**Calculated lattice parameter c and mean nearest-neighbour distance of crystals of space group Pmm2**

Calculations with PW91 in VASP gave the lattice parameter c and mean nearest-neighbour distance of 12 crystals of space group Pmm2. The table below shows the results. The mean atomic mass comes from the formula alone, not from the calculations. The calculations say nothing about whether every crystal here can be made. Some have so far been described only on paper.

```
crystal       mean atomic mass (u)  c (Å)  mean nearest-neighbour distance (Å)
YAlAsP                          55   6.24                                2.525
AlGa3SbP3                       56   5.66                                2.423
Si2GeSn                         62   5.85                                2.473
AlInAsP                         62   5.85                                2.475
ZrTiPb2O6                       65   4.42                                2.045
TiSnPb2O6                       68   4.26                                2.065
AlGa3SbAs3                      73   5.84                                2.513
HfTiPb2O6                       74   4.28                                2.054
AlGaIn2SbAs3                    84   6.08                                2.579
AlTlAsP                         84   5.94                                2.494
AlInSbAs                        85   6.20                                2.616
PtIr5W6                        188   4.89                                2.741
```

YAlAsP has the largest lattice parameter c in the table (6.24 Å). The smallest belongs to TiSnPb2O6 (4.26 Å). Most crystals with a larger mean nearest-neighbour distance also show a larger lattice parameter c. Compare PtIr5W6 and AlTlAsP. The mean nearest-neighbour distance is 2.741 Å for PtIr5W6 and 2.494 Å for AlTlAsP. The lattice parameter c is 4.89 Å for PtIr5W6 and 5.94 Å for AlTlAsP. So PtIr5W6 has the larger mean nearest-neighbour distance but the smaller lattice parameter c. The table holds 3 crystals that contain lead. The mean lattice parameter c is 4.32 Å for these and 5.84 Å for the rest.